I ran 11 crystals that contain lead through UPET 0.3.1 at the PET-MAD-S 1.6 level. The table gives their density and mean nearest-neighbour distance. The mean atomic mass follows from the formula alone. The calculations don't give it.

| crystal | structure | density (g/cm³) | mean nearest-neighbour distance (Å) | mean atomic mass (u) |
|---|---|---|---|---|
| Cd3Pb3Se4S2 | P4mm | 7.239 | 2.78 | 112 |
| Tl2CuPb2O6 | I4/mmm | 10.005 | 2.10 | 89 |
| Pb2NCl | R-3m | 8.417 | 2.73 | 116 |
| MgZr2PbS6 | Pmm2 | 3.592 | 2.45 | 61 |
| SnPbTeSe | R3m | 7.055 | 3.09 | 133 |
| CaPbSb4O12 | P-31m | 6.046 | 2.05 | 51 |
| SnPbO2 | R3m | 8.026 | 2.21 | 89 |
| Sr6SnPbO2 | Fm-3m | 5.337 | 2.79 | 88 |
| SnPbTeSe | P4/mmm | 7.034 | 3.14 | 133 |
| Mg2Pb | antifluorite | 5.308 | 2.96 | 85 |
| PbSbAsO6 | P312 | 6.683 | 1.95 | 56 |

If you sort by mean nearest-neighbour distance, the mean atomic mass mostly rises along with it. A larger mean nearest-neighbour distance tends to mean a higher mean atomic mass. The trend breaks for Mg2Pb and Pb2NCl. Their mean nearest-neighbour distances are 2.96 Å and 2.73 Å, their mean atomic masses 85 u and 116 u. So Mg2Pb has the larger mean nearest-neighbour distance but a lower mean atomic mass. Another case is MgZr2PbS6 against Tl2CuPb2O6. With 2.45 Å against 2.10 Å, MgZr2PbS6 has the larger mean nearest-neighbour distance. Even so, its mean atomic mass is lower: 61 u for MgZr2PbS6 and 89 u for Tl2CuPb2O6. For mean nearest-neighbour distance, SnPbTeSe (P4/mmm) is at the top with 3.14 Å. PbSbAsO6 is at the bottom with 1.95 Å.